The table lists the entropy at 298 K, formation energy and heat capacity at 300 K of 11 crystals of two elements, calculated at the PBEsol level with Quantum ESPRESSO 7.5.

| crystal | structure | entropy at 298 K (J/(K·mol of atoms)) | formation energy (eV/atom) | isobaric heat capacity at 300 K (J/(K·mol of atoms)) |
|---|---|---|---|---|
| InSb | zinc blende | 44.4 | −0.0740 | 24.23 |
| TiC | rock salt | 12.0 | −0.9259 | 17.09 |
| GaSb | wurtzite | 38.9 | −0.1116 | 23.87 |
| Al2S3 | R-3c | 21.4 | −1.1063 | 21.58 |
| Al2Cu | antifluorite | 25.3 | −0.1887 | 22.93 |
| PtS | P4_2/mmc | 28.1 | −0.4677 | 21.58 |
| ZnSe | wurtzite | 36.4 | −0.6601 | 23.76 |
| YAl2 | cubic Laves | 28.0 | −0.5536 | 23.55 |
| Mo3Si | Pm-3n | 25.1 | −0.3777 | 22.87 |
| ScAg | CsCl type | 42.0 | −0.3085 | 25.18 |
| InSb | wurtzite | 44.7 | −0.0655 | 24.23 |

Crystals with a higher formation energy tend to have a higher entropy at 298 K. A counterexample is given by Al2Cu and ZnSe. With a formation energy of −0.1887 eV/atom, Al2Cu exceeds ZnSe (−0.6601 eV/atom) in this respect, but its entropy at 298 K, 25.3 J/(K·mol of atoms), is lower than the 36.4 J/(K·mol of atoms) found for ZnSe.